The values of density and lattice parameter a shown here for 11 crystals of space group Pm-3m that contain carbon come from MACE-MPA-0 calculations carried out in MACE 0.3.16. No calculation is needed for the mean atomic mass, which is fixed by the chemical formula.

\begin{tabular}{lrrr}
\hline
crystal & mean atomic mass (u) & density (g/cm³) & a (Å) \\
\hline
MgCo3C & 42.6 & 6.6 & 3.77 \\
TiNb3C4 & 46.8 & 7.0 & 4.46 \\
Mn3SnC & 59.1 & 7.9 & 3.96 \\
V3WC4 & 48.1 & 8.5 & 4.22 \\
Nb3WC4 & 63.8 & 9.5 & 4.47 \\
DyRh3C & 96.6 & 11.2 & 4.16 \\
ErRh3C & 97.6 & 11.4 & 4.14 \\
Hf3NbC4 & 84.6 & 11.4 & 4.61 \\
LuRh3C & 99.1 & 11.7 & 4.13 \\
Hf3TaC4 & 95.6 & 13.0 & 4.60 \\
Ta3WC4 & 96.8 & 14.7 & 4.44 \\
\hline
\end{tabular}

Crystals with a higher density mostly show a higher mean atomic mass as well, with some exceptions. One exception is Hf3TaC4 against ErRh3C: Hf3TaC4 has the higher density (13.0 g/cm³ against 11.4 g/cm³), yet its mean atomic mass is lower, at 95.6 u compared with 97.6 u. ErRh3C has heavier atoms than Hf3TaC4 but is less dense. The reason is the volume per atom, which is 14.237 Å³ for ErRh3C and 12.159 Å³ for Hf3TaC4. In V3WC4 8.5 g/cm³, Nb3WC4 9.5 g/cm³, Ta3WC4 14.7 g/cm³, where only one element moves down its group of the periodic table, the density goes up each time.